# Point defects in crystals that contain silicon: calculated change in volume per atom, maximum gap near the Fermi level and distance to the site's neighbours

This table collects our PBE results for the change in volume per atom, maximum gap near the Fermi level and distance to the site's neighbours of 10 point defects in crystals that contain silicon. We run all calculations in GPAW.

| crystal | crystal structure | defect | change in volume (%) | max. gap near the Fermi level (eV) | mean distance to neighbours (Å) |
|---|---|---|---|---|---|
| SiSnC2 | P6_3mc | 25% Bi | 7.2 | 0.271 | 2.5244 |
| SiGe | Amm2 | 6.25% Al, −1.2% biaxial strain in the (100) plane | 0.3 | 0.273 | 2.4509 |
| SiGe2 | C2/m | B-doped, cell of 24 atoms | −4.2 | 0.321 | 2.1535 |
| Si | diamond | P-doped, cell of 54 atoms | −0.5 | 0.517 | 2.3714 |
| Ti2Pt2SiGe | R3m | Sc-doped, −0.8% biaxial strain in the (0001) plane, cell of 24 atoms | 1.0 | 0.733 | 2.8498 |
| Si5SnC6 | P3m1 | In-doped, cell of 36 atoms | 2.3 | 1.321 | 2.1876 |
| Ca3SiO5 | R3m | Cu-doped, cell of 27 atoms | −1.6 | 2.136 | 2.3187 |
| SiO2 | rutile | 12.5% N | 1.6 | 3.243 | 1.8300 |
| Si3GeO8 | C2/m | B-doped, cell of 36 atoms | 1.2 | 3.277 | 1.9582 |
| SiGeO4 | I-4 | B-doped, cell of 30 atoms | −4.3 | 3.999 | 1.4683 |

The maximum gap near the Fermi level is largest for B-doped SiGeO4, at 3.999 eV, and smallest for SiSnC2 with 25% Bi, at 0.271 eV. As a tendency, the table pairs a larger distance to the site's neighbours with a smaller maximum gap near the Fermi level.

Sc-doped Ti2Pt2SiGe and SiGe with 6.25% Al go against this tendency. The distance to the site's neighbours of Sc-doped Ti2Pt2SiGe is larger (2.8498 Å against 2.4509 Å), yet its maximum gap near the Fermi level is larger (0.733 eV against 0.273 eV). The mean maximum gap near the Fermi level comes to 3.164 eV for the 4 crystals that contain oxygen and to 0.573 eV for the others.